## Ionisation energy, mean nearest-neighbour distance and minimum direct gap for a set of films that contain gallium

This entry records calculated ionisation energy, mean nearest-neighbour distance and minimum direct gap for 17 films that contain gallium. All values were obtained with PBE as implemented in VASP 6.6.1.

| crystal | crystal structure | film | ionisation energy (eV) | mean nearest-neighbour distance (Å) | minimum direct gap (eV) |
|---|---|---|---|---|---|
| AlGa2Sb3(100) | Imm2 | 8.8 Å | 4.640 | 2.68 | 0.83 |
| AlGaSbAs(010) | Cm | 10.5 Å | 4.849 | 2.52 | 0.99 |
| Ga4InAs5(100) | Imm2 | 4.1 Å | 5.202 | 2.45 | 1.63 |
| Ga5As3P2(110) | – | 10 Å, P at the surface | 5.102 | 2.43 | 0.93 |
| Al2GaAs2P(010) | – | 12 Å, P at the surface | 5.252 | 2.42 | 1.48 |
| Ga2InP3(110) | Cmc2_1 | 11.7 Å | 5.285 | 2.38 | 1.56 |
| AlGa4P5(100) | Imm2 | 5.8 Å | 5.476 | 2.36 | 0.80 |
| GaP(10-10) | wurtzite | 13.4 Å | 5.226 | 2.35 | 1.50 |
| Ga3As2N(100) | I-4m2 | 3.8 Å | 4.675 | 2.17 | 0.24 |
| Al2GaAs2N(100) | Imm2 | 5.7 Å | 5.188 | 2.08 | 0.77 |
| Sc3Al2GaN6(11-20) | – | 9 Å, Ga at the surface | 3.858 | 2.04 | 1.10 |
| MgGaInO4(11-20) | R3m | 5.1 Å | 5.782 | 1.96 | 1.48 |
| Al3GaPN3(11-20) | P3m1 | 5.0 Å | 5.144 | 1.92 | 1.34 |
| YAl2GaO6(0001) | – | 9 Å, Y at the surface | 2.243 | 1.90 | 1.34 |
| Ga2O3(10-11) | R-3c | 6.3 Å | 7.604 | 1.89 | 2.39 |
| Ga3AlN4(11-20) | P3m1 | 8.0 Å | 5.730 | 1.89 | 1.78 |
| GaAl3N4(11-20) | P3m1 | 6.3 Å | 5.804 | 1.84 | 2.42 |

GaAl3N4(11-20) shows the largest minimum direct gap, 2.42 eV, whereas Ga3As2N(100) shows the smallest, 0.24 eV. On the whole, the minimum direct gap is larger where the ionisation energy is higher, though the tendency is not strict. The tendency does not hold for Al2GaAs2N(100) and YAl2GaO6(0001). Although the ionisation energy of Al2GaAs2N(100) is higher (5.188 eV, compared with 2.243 eV), its minimum direct gap of 0.77 eV is smaller than the 1.34 eV of YAl2GaO6(0001). With values of 5.782 eV and 5.804 eV, MgGaInO4(11-20) and GaAl3N4(11-20) hardly differ in ionisation energy. Their minimum direct gap, however, is 1.48 eV and 2.42 eV respectively.